Crystals with the cubic perovskite structure and their calculated elastic constant C44, Young's modulus and lattice parameter a

I ran PBEsol calculations in VASP 6.6.1 for 13 crystals with the cubic perovskite structure, and the table gives the resulting elastic constant C44, Young's modulus and lattice parameter a.

```
crystal  C44 (GPa)  Young's modulus (GPa)  a (Å)
KMgF3         46.4                 118.41  3.985
BaLiCl3       21.9                  58.83  4.790
BaLiH3        45.3                  96.36  3.934
PbBiO3        34.7                 129.27  4.314
CsPbF3        10.0                  46.86  4.810
ZrSnO3        57.3                 200.93  4.130
LaScO3        75.3                 243.46  4.029
CaTiO3        98.0                 277.93  3.844
CsBiO3        58.3                 157.70  4.336
AlInO3        99.5                 233.91  3.678
SrVO3        121.2                 298.75  3.816
RbNbO3       105.1                 303.69  4.026
KHgCl3         6.7                  26.24  5.234
```

As a rule, though not without exceptions, a higher Young's modulus goes together with a higher elastic constant C44 in this table. An exception is PbBiO3: its Young's modulus (129.27 GPa) is higher than that of KMgF3 (118.41 GPa), yet its elastic constant C44 (34.7 GPa) is lower than that of KMgF3 (46.4 GPa). At the upper end of the elastic constant C44 values is SrVO3 with 121.2 GPa. At the lower end is KHgCl3 with 6.7 GPa.